## Results for in-plane Young's modulus and mean nearest-neighbour distance of sheets that contain selenium

The table below lists the in-plane Young's modulus and mean nearest-neighbour distance of 12 sheets that contain selenium. All values were calculated with PBEsol using the unnamed plane-wave code.

| crystal | in-plane Young's modulus (N/m) | mean nearest-neighbour distance (Å) |
|---|---|---|
| Bi2Sb2Te3Se3 | 56.23 | 2.90 |
| Bi2TeSeS | 55.83 | 2.88 |
| GeSb2Se4 | 87.32 | 2.75 |
| ZrSe2 | 64.37 | 2.67 |
| Ga2In2Te3Se | 51.57 | 2.65 |
| W3Te5Se | 98.93 | 2.63 |
| WTeSe | 110.81 | 2.59 |
| GaIn5Se6 | 52.73 | 2.58 |
| HfPtTe2SeS | 39.19 | 2.57 |
| W3Te2Se4 | 113.28 | 2.57 |
| ZrHf2SeS5 | 76.28 | 2.54 |
| Fe2TeSe | 69.39 | 2.41 |

The in-plane Young's modulus ranges from 39.19 N/m for HfPtTe2SeS to 113.28 N/m for W3Te2Se4. For these crystals, knowledge of the in-plane Young's modulus gives no clear indication of the mean nearest-neighbour distance. The 3 crystals that contain tungsten have a mean in-plane Young's modulus of 107.67 N/m, while the mean for the remaining crystals is 61.43 N/m.